## Computed longitudinal speed of sound, volume per atom and bulk modulus of crystals that contain nickel

Using the unnamed code at the HSE06 level, we obtain the longitudinal speed of sound, volume per atom and bulk modulus of 10 crystals that contain nickel, listed in the table. The mean atomic mass does not come from the calculations. It follows from the formula.

```
crystal                longitudinal speed of sound (km/s)  mean atomic mass (u)  volume per atom (Å³)  bulk modulus (GPa)
Al4Ni3Ru (P4/mmm)                                   6.915                 48.13                 12.12                 185
NbAl5Ni2 (I4/mmm)                                   7.286                 43.15                 13.81                 146
NiSiGe (P4/mmm)                                     5.548                 53.14                 14.13                 137
InNi2Au (P4/mmm)                                    4.425                107.29                 14.38                 157
TiNiGe (half-Heusler)                               6.559                 59.73                 14.67                 164
Al8CoNi3 (Pm-3m)                                    6.676                 37.57                 14.86                 122
ZrTi3Ni4Ge4 (P-43m)                                 6.404                 63.34                 15.18                 160
Ti2NiPtGe2 (P-4m2)                                  5.690                 82.46                 16.06                 168
ZrNiGe (half-Heusler)                               6.071                 74.18                 16.62                 152
InNiAuSn (P3m1)                                     3.735                122.30                 19.57                 101
```

- Sorting by mean atomic mass, we find that the longitudinal speed of sound mostly falls as the mean atomic mass rises.
- A case that does not fit is the comparison of ZrTi3Ni4Ge4 (mean atomic mass 63.34 u, longitudinal speed of sound 6.404 km/s) with NiSiGe (mean atomic mass 53.14 u, longitudinal speed of sound 5.548 km/s), where the higher mean atomic mass is accompanied by a higher longitudinal speed of sound.
- The longitudinal speed of sound is highest for NbAl5Ni2, at 7.286 km/s, and lowest for InNiAuSn, at 3.735 km/s.